## Calculated band gaps of crystals that contain gallium

Listed below are 10 crystals that contain gallium with their band gaps, as obtained from LDA calculations in Elk 10.4.9. Lattice parameters and atomic positions come from an earlier relaxation with PBEsol. Unlike the other quantities, the mean atomic mass requires no calculation beyond the formula. Calculated with LDA, band gaps usually come out below the measured values.

```
crystal   structure  band gap (eV)  mean atomic mass (u)
ScGaN2         R-3m           1.33                  35.7
Ga2O3         P-3m1           2.33                  37.5
Y3GaN4        Pm-3m           0.00                  49.1
Ga2AsP        P-4m2           0.89                  61.3
AlGaSbP        Pmm2           0.18                  62.4
AlGa2As3      I-4m2           0.68                  65.2
Ga2Ge        I4/mcm           0.00                  70.7
GaAs       wurtzite           0.16                  72.3
LiGaAg2     Heusler           0.00                  73.1
Lu3GaN4       Pm-3m           0.00                  81.3
```

Crystals with a higher mean atomic mass tend to have a smaller band gap. An exception is AlGa2As3: its mean atomic mass is higher than that of Y3GaN4 (65.2 u against 49.1 u), but its band gap is larger (0.68 eV against 0.00 eV).